For 9 crystals that contain oxygen, the Fermi velocity and volume per atom were calculated in the unnamed plane-wave code at the PBE+D3(BJ) level and are listed below.

```
crystal  structure  mean Fermi velocity (×10⁵ m/s)  volume per atom (Å³)
InAgO2      P4/mmm                            2.24                  14.6
ScAgO2      P4/mmm                            2.14                  14.0
VAuO2         R-3m                            3.14                  13.4
GaCuO2        I4mm                            3.55                  13.0
GaAgO2      P4/mmm                            1.99                  12.9
NbO2     CdI2 type                            2.36                  12.6
GaCuO2        P4mm                            5.20                  12.4
InCuO2        P4mm                            5.48                  12.2
CuScO2      P4/mmm                            5.20                  10.4
```

The highest Fermi velocity in the table belongs to InCuO2 (5.48 ×10⁵ m/s), the lowest to GaAgO2 (1.99 ×10⁵ m/s). Where Fermi velocity is higher, volume per atom is usually smaller. Compare InAgO2 with GaAgO2. The Fermi velocity of InAgO2 is higher (2.24 ×10⁵ m/s against 1.99 ×10⁵ m/s), yet its volume per atom (14.6 Å³) is larger than that of GaAgO2 (12.9 Å³). Another departure from the trend involves GaCuO2 (I4mm) and NbO2. Although the Fermi velocity of GaCuO2 (I4mm) is higher (3.55 ×10⁵ m/s versus 2.36 ×10⁵ m/s), its volume per atom of 13.0 Å³ is larger than the value of 12.6 Å³ for NbO2. The 4 crystals that contain copper have a mean Fermi velocity of 4.86 ×10⁵ m/s. The others average 2.37 ×10⁵ m/s.